Table of calculated density and mean nearest-neighbour distance: crystals of space group Pm

The table reports density and mean nearest-neighbour distance for 9 crystals of space group Pm. These values were not measured but calculated, with PET-MAD-S 1.6 in UPET. The mean atomic mass is not a result of the calculations but follows directly from the chemical formula.

```
crystal      density (g/cm³)  mean atomic mass (u)  mean nearest-neighbour distance (Å)
Si3Ge2SnN8               4.6                  32.9                               1.7773
In3Ag3SnSb               7.9                 113.6                               2.8310
Hf3TaSi3Ge              10.9                 109.2                               2.5556
GaAlN2                   4.8                  31.2                               1.9068
Ga10Sb7As2P              5.4                  86.5                               2.5365
Mg3Zn5O8                 4.4                  33.0                               1.9406
GaAlP2                   3.2                  39.7                               2.3635
TaNbBi2O10               6.7                  60.8                               1.9474
TaNbC2                  11.0                  74.5                               2.2236
```

Values of the mean nearest-neighbour distance range from 1.7773 Å for Si3Ge2SnN8 to 2.8310 Å for In3Ag3SnSb. A broad positive relation between mean nearest-neighbour distance and mean atomic mass is seen: the crystals with a larger mean nearest-neighbour distance mostly show a higher mean atomic mass. The tendency does not hold for GaAlN2 and Si3Ge2SnN8. With a mean nearest-neighbour distance of 1.9068 Å, GaAlN2 exceeds Si3Ge2SnN8 (1.7773 Å), but its mean atomic mass, 31.2 u, is lower than that of Si3Ge2SnN8, 32.9 u.